### Calculated lattice parameter a, density and elastic constant C12 of crystals of space group Fm-3m that contain hydrogen

Calculated values of the lattice parameter a, density and elastic constant C12 are reported here for 7 crystals of space group Fm-3m that contain hydrogen. All calculations were carried out in VASP 6.6.1 at the PBE level.

```
crystal   a (Å)  density (g/cm³)  C12 (GPa)
Cs2KScH6   9.40             2.85          9
Ca2RuH6    7.22             3.31         24
Ca2FeH6    7.02             2.72         24
Rb2KScH6   9.19             2.23          8
Ca2OsH6    7.24             4.84         27
FePb2H6    7.41             7.79         32
FeCu2H6    6.11             5.51         88
```

The highest elastic constant C12 in the table is found for FeCu2H6 (88 GPa), the lowest for Rb2KScH6 (8 GPa). A tendency is seen for the density to rise with the elastic constant C12: a higher elastic constant C12 mostly goes with a higher density.

This tendency is not followed by Ca2FeH6 and Cs2KScH6. Although Ca2FeH6 has the higher elastic constant C12 (24 GPa, compared with 9 GPa for Cs2KScH6), its density of 2.72 g/cm³ is lower than the 2.85 g/cm³ of Cs2KScH6. Averaged over the 3 crystals that contain iron, the elastic constant C12 is 48 GPa, while the remaining crystals average 17 GPa.